**Computed density, minimum optical phonon frequency and maximum zone-centre phonon frequency without LO shift for crystals that contain lead**

Using MACE 0.3.16 at the MACE-MPA-0 level, I obtained the density, minimum optical phonon frequency and maximum zone-centre phonon frequency without LO shift for 11 crystals that contain lead, as tabulated below.

<table>
<tr><th>crystal</th><th>structure</th><th>density (g/cm³)</th><th>min. optical phonon at Γ (cm⁻¹)</th><th>max. phonon at Γ, no LO shift (cm⁻¹)</th></tr>
<tr><td>PbC3O8</td><td>Cmmm</td><td>4.93</td><td>-676.38</td><td>1167.80</td></tr>
<tr><td>Si2GePbO8</td><td>P3m1</td><td>3.01</td><td>-202.15</td><td>1095.51</td></tr>
<tr><td>TiCu2PbO4</td><td>I-4m2</td><td>7.01</td><td>-168.26</td><td>484.94</td></tr>
<tr><td>ZrTiPb2O6</td><td>I4/m</td><td>7.96</td><td>-93.73</td><td>750.31</td></tr>
<tr><td>PbZrO3</td><td>Amm2</td><td>7.54</td><td>-70.30</td><td>537.25</td></tr>
<tr><td>BaSrPb2O6</td><td>Imm2</td><td>7.68</td><td>-49.96</td><td>606.31</td></tr>
<tr><td>HgPb2Te3</td><td>Immm</td><td>8.27</td><td>-30.24</td><td>95.78</td></tr>
<tr><td>Mg3PbS4</td><td>R3m</td><td>3.26</td><td>17.10</td><td>358.29</td></tr>
<tr><td>PtPb4</td><td>Ccce</td><td>11.88</td><td>29.68</td><td>96.51</td></tr>
<tr><td>SrSi2Pb2</td><td>P-3m1</td><td>6.45</td><td>57.33</td><td>181.07</td></tr>
<tr><td>NaPb</td><td>P4/mmm</td><td>6.55</td><td>102.80</td><td>149.34</td></tr>
</table>

Of all entries, NaPb has the highest minimum optical phonon frequency (102.80 cm⁻¹) and PbC3O8 the lowest (-676.38 cm⁻¹). Across the table, the maximum zone-centre phonon frequency without LO shift and the minimum optical phonon frequency broadly move in opposite directions.

Compare SrSi2Pb2 and HgPb2Te3. The maximum zone-centre phonon frequency without LO shift of SrSi2Pb2 is higher (181.07 cm⁻¹ against 95.78 cm⁻¹), but its minimum optical phonon frequency is higher (57.33 cm⁻¹ against -30.24 cm⁻¹), contrary to the tendency. Likewise, the maximum zone-centre phonon frequency without LO shift of BaSrPb2O6 (606.31 cm⁻¹) is higher than that of TiCu2PbO4 (484.94 cm⁻¹), while the minimum optical phonon frequency of BaSrPb2O6 (-49.96 cm⁻¹) is higher than that of TiCu2PbO4 (-168.26 cm⁻¹). I find a mean minimum optical phonon frequency of -210.13 cm⁻¹ for the 6 crystals that contain oxygen, and of 35.33 cm⁻¹ for all others. Following common practice, I give imaginary phonon frequencies in the table as negative values, and each of them marks the structure as unstable in this form. Whether all of these crystals can actually be made is not addressed by the calculations, and some of them exist only on paper.